Formation energy, minimum optical phonon frequency, elastic constant C12 and elastic constant C13, calculated with PET-MAD-S 1.6 in UPET 0.3.1, for 15 crystals that contain magnesium. Values are below.

| crystal | formation energy (eV/atom) | min. optical phonon at Γ (cm⁻¹) | C12 (GPa) | C13 (GPa) |
|---|---|---|---|---|
| K2MgCl2F2 (I4/mmm) | −2.702 | −45.50 | 8 | 19 |
| Mg5TeSe4 (I-4m2) | −1.384 | 49.21 | 24 | 39 |
| Mg3Zn3Se2S4 (P3m1) | −1.286 | 34.36 | 47 | 39 |
| Mg2MoP2F (P-6m2) | −1.156 | 84.73 | 34 | 80 |
| Mg5Te3Se2 (R-3m) | −1.155 | 47.22 | 29 | 30 |
| MgZn2CdS4 (P3m1) | −1.111 | 40.06 | 50 | 44 |
| MgPbSeS (R3m) | −1.093 | 68.42 | 36 | 39 |
| Mg6Te5Se (P-3m1) | −1.059 | 39.27 | 26 | 28 |
| RbMg2AsS (I-4m2) | −0.993 | 45.16 | 32 | 16 |
| LuMgCuAs2 (P3m1) | −0.923 | 65.28 | 43 | 35 |
| MgPb3S4 (R-3m) | −0.914 | 37.77 | 40 | 46 |
| MgTi11Si8 (P4/m) | −0.765 | 118.43 | 52 | 75 |
| La2MgCdAg4 (P4/mmm) | −0.279 | −25.48 | 58 | 55 |
| MgSn2As2 (R-3m) | −0.261 | 62.73 | 28 | 27 |
| MgSnTeC (R3m) | 0.458 | 95.28 | 28 | 18 |

- Where the elastic constant C12 is higher, the elastic constant C13 is mostly higher as well.
- Not all pairs follow. For RbMg2AsS, elastic constant C12 is 32 GPa and elastic constant C13 is 16 GPa. For Mg5TeSe4, elastic constant C12 is 24 GPa and elastic constant C13 is 39 GPa. So the higher elastic constant C12 comes with the lower elastic constant C13 here.
- 4 crystals contain tellurium. Their mean elastic constant C12 is 27 GPa. The others average 39 GPa.

A minus sign on a phonon frequency means the frequency is imaginary. In that case the structure is not stable in this form.